## Band gaps across crystals that contain selenium

Calculations with PBE+U, run in GPAW 26.7.0, supply the band gaps of the 7 crystals that contain selenium in the table. We take the geometries from an earlier relaxation with PBE. The formula alone determines the mean atomic mass, so this column is not a calculated result.

```
crystal            band gap (eV)  mean atomic mass (u)
Mn3SeO6 (R-3)                0.0                 33.98
MnSe2O6 (P2_1/c)             1.5                 34.32
K3CrAgSeO8 (P3m1)            2.6                 34.58
SnSe2O6 (P2_1/c)             3.1                 41.41
FeCo3Se8 (R-3)               0.0                 72.03
La2ZnNiSe6 (R-3)             0.0                 87.57
TaVSe5 (Pm)                  0.5                 89.54
```

The 4 crystals that contain oxygen have a mean band gap of 1.8 eV, the others one of 0.2 eV. In this set, the mean atomic mass does not follow the band gap in any recognizable way.